## Formation energy, mean nearest-neighbour distance and density of crystals that contain manganese from calculation

Here we gather the calculated formation energy, mean nearest-neighbour distance and density of 18 crystals that contain manganese. Every value was obtained with LDA using VASP.

```
crystal                 formation energy (eV/atom)  mean nearest-neighbour distance (Å)  density (g/cm³)
Mn2SiO4 (I-42m)                              -2.00                                 1.74              3.7
MnPd3B2C2 (P-6m2)                             0.44                                 1.92              8.8
ZrTiMn2O6 (R3)                               -2.70                                 1.97              5.3
MnAu3B2C2 (P-6m2)                             1.00                                 2.01             12.5
Sr4ZrTiMn2O12 (I4/mmm)                       -3.11                                 2.04              5.7
MnSi (P2_13)                                 -0.55                                 2.24              6.3
MgMn2S4 (spinel)                             -0.82                                 2.31              3.8
Ta3MnS6 (P6_3/mcm)                           -1.24                                 2.32              8.4
MnFeCo (P3m1)                                -0.05                                 2.37              9.6
MnFeCo6 (P4/mmm)                              0.00                                 2.39              9.9
Ti2Nb2MnFe7 (P3m1)                           -0.36                                 2.42              8.5
MnAlNi2 (Heusler)                            -0.32                                 2.44              7.4
Mn3PtIrMo3 (Pm)                              -0.09                                 2.53             13.3
MnFeNiPt (Pmmm)                              -0.09                                 2.54             12.9
TaMnAlNi (F-43m)                             -0.33                                 2.54             10.5
MnNi2Sb (Heusler)                            -0.03                                 2.56              9.5
MnAg (CsCl type)                              0.63                                 2.69              9.1
Zr6MnTe2 (P-62m)                             -0.57                                 2.77              7.9
```

A general trend links the two properties, in that a higher formation energy usually comes with a higher density. A counterexample is provided by MnAg, whose formation energy of 0.63 eV/atom is higher than the -0.09 eV/atom of Mn3PtIrMo3, while its density (9.1 g/cm³) is nevertheless lower than the 13.3 g/cm³ of Mn3PtIrMo3.

The two ends of the table in formation energy are MnAu3B2C2, with 1.00 eV/atom, and Sr4ZrTiMn2O12, with -3.11 eV/atom, the former having the highest formation energy and the latter the lowest formation energy. The 3 crystals that contain oxygen have a mean formation energy of -2.60 eV/atom, compared with -0.16 eV/atom for the remaining ones.